We report the distance to the site's neighbours and change in volume per atom of 15 point defects in crystals that contain arsenic, calculated at the PET-OMat-S level with UPET.

<table>
<tr><th>crystal</th><th>crystal structure</th><th>defect</th><th>mean distance to neighbours (Å)</th><th>change in volume (%)</th></tr>
<tr><td>LiAsF6</td><td>R-3</td><td>Ru-doped, cell of 32 atoms</td><td>1.89</td><td>2.470</td></tr>
<tr><td>Al2Ga4As3N3</td><td>P3m1</td><td>Zn-doped, cell of 36 atoms</td><td>2.22</td><td>-0.798</td></tr>
<tr><td>BeSiAs2</td><td>I-42d</td><td>Ge-doped, cell of 32 atoms</td><td>2.31</td><td>0.187</td></tr>
<tr><td>KFe2As2</td><td>I4/mmm</td><td>Co-doped, cell of 25 atoms</td><td>2.33</td><td>0.035</td></tr>
<tr><td>Ga3SbAsP</td><td>P3m1</td><td>Si-doped, cell of 24 atoms</td><td>2.40</td><td>0.018</td></tr>
<tr><td>Al5GaAs2P4</td><td>P3m1</td><td>20% Zn</td><td>2.47</td><td>-0.187</td></tr>
<tr><td>Ga4CdAs4Se</td><td>R3m</td><td>Zn-doped, cell of 30 atoms</td><td>2.48</td><td>-0.316</td></tr>
<tr><td>AlGa5As3P3</td><td>Pm</td><td>Bi-doped, cell of 24 atoms</td><td>2.65</td><td>3.167</td></tr>
<tr><td>GaIn2As3</td><td>I-4m2</td><td>10% Cd</td><td>2.65</td><td>-0.305</td></tr>
<tr><td>LiCoAs</td><td>P4/nmm</td><td>12.5% Ga</td><td>2.70</td><td>0.202</td></tr>
<tr><td>Al2GaSb2As</td><td>P3m1</td><td>Te-doped, cell of 24 atoms</td><td>2.76</td><td>0.668</td></tr>
<tr><td>GaInAsP</td><td>Cm</td><td>12.5% Pb</td><td>2.77</td><td>2.505</td></tr>
<tr><td>In2Pt10AsP</td><td>Pmmm</td><td>5% Ga</td><td>2.88</td><td>0.456</td></tr>
<tr><td>BaCuRuAs2</td><td>I-4m2</td><td>Ca-doped, cell of 25 atoms</td><td>3.38</td><td>-2.265</td></tr>
<tr><td>BaAuAs</td><td>P6_3/mmc</td><td>Ca-doped, cell of 24 atoms</td><td>3.43</td><td>-2.194</td></tr>
</table>

The data provide no clear evidence of a correlation between the change in volume per atom and the distance to the site's neighbours. The change in volume per atom of Ru-doped LiAsF6 (2.470 %) is very close to that of GaInAsP with 12.5% Pb (2.505 %), whereas their distances to the site's neighbours are distinctly different, at 1.89 Å and 2.77 Å respectively. A mean change in volume per atom of 1.192 % is obtained for the 5 crystals that contain phosphorus, as opposed to -0.232 % for the rest of the set. Across the table, the change in volume per atom spans from -2.265 % in Ca-doped BaCuRuAs2 up to 3.167 % in Bi-doped AlGa5As3P3.